**Crystals of the WC type: basal-plane Drude plasma energy, c-axis product of resistivity and mean free path and lattice parameter c**

Calculations with PBEsol in ABINIT 10.8.3 supply the basal-plane Drude plasma energy, c-axis product of resistivity and mean free path and lattice parameter c of 7 crystals of the WC type, which the following table sets side by side.

| crystal | basal-plane Drude plasma energy (eV) | c-axis product of resistivity and mean free path (×10⁻¹⁶ Ω m²) | c (Å) |
|---|---|---|---|
| NbN | 1.75 | 75.57 | 2.86 |
| VN | 1.78 | 57.92 | 2.62 |
| LiPd | 7.34 | 32.27 | 4.15 |
| LiPt | 8.04 | 29.87 | 4.22 |
| MoC | 4.44 | 18.45 | 2.81 |
| LiAg | 7.90 | 10.83 | 4.41 |
| WN | 8.30 | 4.82 | 2.88 |

- The c-axis product of resistivity and mean free path ranges from 4.82 ×10⁻¹⁶ Ω m² for WN up to 75.57 ×10⁻¹⁶ Ω m² for NbN.
- Where the basal-plane Drude plasma energy is higher, the c-axis product of resistivity and mean free path tends to be smaller.
- With a basal-plane Drude plasma energy of 7.34 eV, LiPd outranks MoC at 4.44 eV. Its c-axis product of resistivity and mean free path, however, comes out larger: 32.27 ×10⁻¹⁶ Ω m² for LiPd against 18.45 ×10⁻¹⁶ Ω m² for MoC.
- The mean c-axis product of resistivity and mean free path reaches 46.10 ×10⁻¹⁶ Ω m² in the 3 crystals that contain nitrogen and 22.86 ×10⁻¹⁶ Ω m² in the remaining crystals.